For 9 point defects in crystals that contain germanium, the table gives distance to the site's neighbours and change in volume per atom. The values come from PBEsol calculations that I run in VASP 6.6.1.

```
crystal	crystal structure	defect	mean distance to neighbours (Å)	change in volume (%)
GePbTeS	R3m	Bi-doped, cell of 28 atoms	2.794	-0.4
BaSrZrGeO6	F-43m	K-doped, cell of 40 atoms	2.845	-0.4
Ge2SnN4	P2_1/m	Sb-doped, cell of 42 atoms	2.034	2.0
Si5Ge6Sn	P3m1	As-doped, cell of 48 atoms	2.455	0.2
Ti2SiGe	P-6m2	12.5% As	2.572	0.0
ZnGeSeC	I2_12_12_1	25% Li	2.166	0.0
SnGeSiC	P6_3mc	Al-doped, cell of 32 atoms	2.425	0.3
Si2GeSn	Pmm2	In-doped, cell of 32 atoms	2.592	1.7
Hf2Ge	I4/mcm	Ti-doped, cell of 24 atoms	3.154	-0.9
```

Ti-doped Hf2Ge has the largest distance to the site's neighbours in the table, 3.154 Å, and Sb-doped Ge2SnN4 the smallest, 2.034 Å. On the whole, the distance to the site's neighbours falls as the change in volume per atom rises: where the change in volume per atom is larger, the distance to the site's neighbours tends to be smaller. Compare In-doped Si2GeSn with ZnGeSeC with 25% Li. The change in volume per atom is 1.7 % for In-doped Si2GeSn and 0.0 % for ZnGeSeC with 25% Li. The distance to the site's neighbours is 2.592 Å and 2.166 Å. So In-doped Si2GeSn has the larger change in volume per atom and yet the larger distance to the site's neighbours. The mean distance to the site's neighbours is 2.377 Å among the crystals that contain tin (there are 4) and 2.706 Å among the others.